Listed below are the work function and density of states near the Fermi level of 14 films that contain nickel, as calculated using PBE and the Quantum ESPRESSO 7.5 code. All structures used here were relaxed beforehand with PBEsol.

```
crystal	crystal structure	film	work function (eV)	DOS within 0.2 eV of the Fermi level (states/eV per atom)
Zr2NiPt(001)	–	8 Å, Ni at the surface	3.806	0.958
Zr2HfNi3(010)	–	15 Å, Hf at the surface	3.886	0.829
Fe2Ni3(100)	–	7 Å, Fe at the surface	4.338	1.028
FeCoNi(11-20)	P3m1	6.1 Å	4.349	1.188
Ni2AuBi(110)	Heusler	8.9 Å	4.411	0.790
NiSi(001)	Pnma	8.3 Å	4.414	0.476
NiSb2(010)	Pnnm	15.7 Å	4.455	0.493
NiSi2(111)	–	12 Å, Si at the surface	4.549	0.303
Al3Ni2Cu(010)	Cmmm	18.4 Å	4.624	0.339
NiTe2(10-10)	–	10 Å, Te at the surface	4.685	0.544
AlNi(110)	CsCl type	18.2 Å	4.750	0.469
VNi2(001)	Immm	7.5 Å	4.915	1.414
Ni3Se4(001)	C2/m	15.8 Å	5.139	0.619
FeNiPt2(110)	Pmmm	8.6 Å	5.179	1.060
```

A comparison of the density of states near the Fermi level with the work function reveals no clear trend for the crystals listed. The 3 crystals that contain iron have a mean density of states near the Fermi level of 1.092 states/eV per atom, compared with 0.658 states/eV per atom for the remainder.